## Calculated effective electron mass and static permittivity of crystals that contain gallium

The table lists the effective electron mass and static permittivity of 9 crystals that contain gallium, calculated with r2SCAN in the unnamed code.

```
crystal     structure  electron mass (mₑ)  static relative permittivity
Ga2BP3         Cmc2_1                 0.3                          11.0
Al2Ga4P5N          C2                 0.2                          11.6
AlGa5N6          P3m1                 0.2                           9.6
Al3GaIn2N6       P3m1                 0.2                           9.9
Al2GaInN4          Pm                 0.2                           9.5
GaAlN2          P-4m2                 0.3                           8.9
AlGa2Ag3O6       C2/m                 0.4                          10.4
YGa2N3           P3m1                 0.2                          12.5
AlGaTe5           I-4                 0.4                          20.3
```

The static permittivity and the effective electron mass show no consistent connection here. Mean static permittivity: 10.3 for the 6 crystals that contain nitrogen, 13.9 for the rest. Range of the static permittivity: from 8.9 for GaAlN2 to 20.3 for AlGaTe5.